### Computed maximum atomic spin moment and density of states near the Fermi level for single layers

The table brings together 9 single layers and their maximum atomic spin moment and density of states near the Fermi level, every figure the result of a calculation with PW91, run in FLEUR MaX-R8.1. The crystal structures had already been relaxed with PBEsol before these calculations were made.

```
crystal  max. spin moment of an atom (μB)  DOS within 0.2 eV of the Fermi level (states/eV per atom)
Ni2AsI                               0.32                                                      1.430
V3Se4                                2.13                                                      0.984
CoI2                                 0.90                                                      0.818
VClO                                 1.68                                                      0.770
Fe2AsI                               2.30                                                      0.699
V3Se4S2                              0.39                                                      0.587
Cr3Se4                               3.39                                                      0.473
HfVSe4                               1.14                                                      0.426
CoNiO4                               0.75                                                      0.412
```

The density of states near the Fermi level spans the range from 0.412 states/eV per atom for CoNiO4 to 1.430 states/eV per atom for Ni2AsI. Plotting the maximum atomic spin moment against the density of states near the Fermi level for these crystals would give a scatter with no clear trend.